Crystals that contain calcium: formation energy, density and mean nearest-neighbour distance

Here are calculated formation energy, density and mean nearest-neighbour distance for 9 crystals that contain calcium. The calculations were done with MACE-MPA-0 in MACE 0.3.16. Mean atomic masses are not from the calculations but from the formulas.

```json
[
  {"crystal": "Sr3Ca5", "structure": "I4/mmm", "mean atomic mass (u)": 57.91, "formation energy (eV/atom)": 0.017, "density (g/cm³)": 2.1, "mean nearest-neighbour distance (Å)": 4.0459},
  {"crystal": "Ca2Si", "structure": "P6_3/mmc", "mean atomic mass (u)": 36.08, "formation energy (eV/atom)": -0.416, "density (g/cm³)": 2.3, "mean nearest-neighbour distance (Å)": 3.1020},
  {"crystal": "Ca2Ge", "structure": "P6_3/mmc", "mean atomic mass (u)": 50.93, "formation energy (eV/atom)": -0.576, "density (g/cm³)": 3.1, "mean nearest-neighbour distance (Å)": 3.1253},
  {"crystal": "Sr7CaZr8O24", "structure": "Pm-3m", "mean atomic mass (u)": 44.18, "formation energy (eV/atom)": -3.335, "density (g/cm³)": 5.0, "mean nearest-neighbour distance (Å)": 2.2681},
  {"crystal": "CaSb2O6", "structure": "P-31m", "mean atomic mass (u)": 42.18, "formation energy (eV/atom)": -2.089, "density (g/cm³)": 5.0, "mean nearest-neighbour distance (Å)": 2.0642},
  {"crystal": "CaCd2", "structure": "P6/mmm", "mean atomic mass (u)": 88.30, "formation energy (eV/atom)": -0.341, "density (g/cm³)": 5.5, "mean nearest-neighbour distance (Å)": 3.0767},
  {"crystal": "Ca2TiTaO6", "structure": "I4/m", "mean atomic mass (u)": 40.50, "formation energy (eV/atom)": -3.167, "density (g/cm³)": 5.5, "mean nearest-neighbour distance (Å)": 2.0955},
  {"crystal": "CaPd2As2", "structure": "I4/mmm", "mean atomic mass (u)": 80.55, "formation energy (eV/atom)": -0.746, "density (g/cm³)": 6.9, "mean nearest-neighbour distance (Å)": 2.6770},
  {"crystal": "CaZrBi2", "structure": "R-3m", "mean atomic mass (u)": 137.32, "formation energy (eV/atom)": -0.562, "density (g/cm³)": 7.5, "mean nearest-neighbour distance (Å)": 3.0752}
]
```

I see a general tendency for a higher formation energy to go with a larger mean nearest-neighbour distance. CaSb2O6 does not fit the trend. Compared with Sr7CaZr8O24, its formation energy is higher (-2.089 eV/atom against -3.335 eV/atom), while its mean nearest-neighbour distance is smaller (2.0642 Å against 2.2681 Å). Mean nearest-neighbour distance ranges from 2.0642 Å for CaSb2O6 up to 4.0459 Å for Sr3Ca5.